**Values of bulk modulus, mean nearest-neighbour distance and elastic constant C11 for crystals of space group R3m**

For 15 crystals of space group R3m, the table gives the bulk modulus, mean nearest-neighbour distance and elastic constant C11, all calculated in MACE 0.3.16 at the MACE-MPA-0 level.

| crystal | bulk modulus (GPa) | mean nearest-neighbour distance (Å) | C11 (GPa) |
|---|---|---|---|
| Zr2NiPtSn2 | 134 | 2.6645 | 214.6 |
| AlIn4N5 | 125 | 2.0943 | 202.1 |
| Al2Cd3O6 | 126 | 2.0404 | 142.3 |
| SrTiNi2Sb2 | 68 | 2.5738 | 134.7 |
| Al8Sb4AsP3 | 66 | 2.4640 | 110.2 |
| Ga4InSbP4 | 66 | 2.4279 | 109.3 |
| Zn3Be2Se4S | 65 | 2.3187 | 107.2 |
| Be4CdTeS4 | 67 | 2.1766 | 102.8 |
| Zn5TeSeS3 | 57 | 2.3980 | 90.0 |
| Al3In2Sb4As | 47 | 2.6821 | 79.2 |
| Si2GeSn2 | 56 | 2.5305 | 73.5 |
| Zn3Cd2Te3Se2 | 43 | 2.6250 | 69.8 |
| CdSnTeSe | 39 | 2.9882 | 62.1 |
| Mn2TeSe | 38 | 2.6160 | 60.1 |
| CsRbCl2O6 | 14 | 1.8349 | 37.8 |

There is a general tendency here: the elastic constant C11 is mostly higher where the bulk modulus is higher. Be4CdTeS4 and Al8Sb4AsP3 go against the trend. With 67 GPa against 66 GPa, Be4CdTeS4 has the higher bulk modulus, yet its elastic constant C11 of 102.8 GPa is lower than the 110.2 GPa of Al8Sb4AsP3.